# Table of formation energy and volume per atom for crystals that contain barium

For 11 crystals that contain barium we computed the formation energy and volume per atom with PBE in SIESTA, and the results are collected in the table.

| crystal | formation energy (eV/atom) | volume per atom (Å³) |
|---|---|---|
| Ba2CuO3 (Immm) | -2.0686 | 17.63 |
| BaSrSb6 (P4/mmm) | -0.4816 | 30.61 |
| BaMnSb2 (I4/mmm) | -0.5172 | 31.17 |
| Ba2TiMoO6 (Fm-3m) | -2.8491 | 13.30 |
| BaAu2S2 (I4/mmm) | -0.7024 | 23.05 |
| Ba2LaNbSe6 (C2/m) | -1.6083 | 31.13 |
| BaAlAg2 (R-3m) | -0.2877 | 27.35 |
| Ba2TiRuO6 (P4/mmm) | -2.6490 | 13.08 |
| Ba2LaVO6 (I4/m) | -2.9558 | 15.53 |
| BaLaSn2O6 (R32) | -2.2578 | 15.41 |
| Ba2LaSbO6 (R-3) | -2.5996 | 16.82 |

Most crystals with a larger volume per atom also show a higher formation energy, but this holds as a tendency rather than a rule. The tendency does not hold for BaMnSb2 and BaAlAg2. The volume per atom of BaMnSb2 is larger, 31.17 Å³ compared with 27.35 Å³, but its formation energy, -0.5172 eV/atom, is lower than that of BaAlAg2, -0.2877 eV/atom.

Ba2LaVO6 and Ba2TiRuO6 do not follow the tendency either. With 15.53 Å³ for Ba2LaVO6 and 13.08 Å³ for Ba2TiRuO6, the volume per atom is larger for Ba2LaVO6, while the formation energy is lower for Ba2LaVO6, at -2.9558 eV/atom against -2.6490 eV/atom. The volume per atom spans the range from 13.08 Å³ for Ba2TiRuO6 to 31.17 Å³ for BaMnSb2. The 6 crystals that contain oxygen have a mean volume per atom of 15.29 Å³, the others one of 28.66 Å³.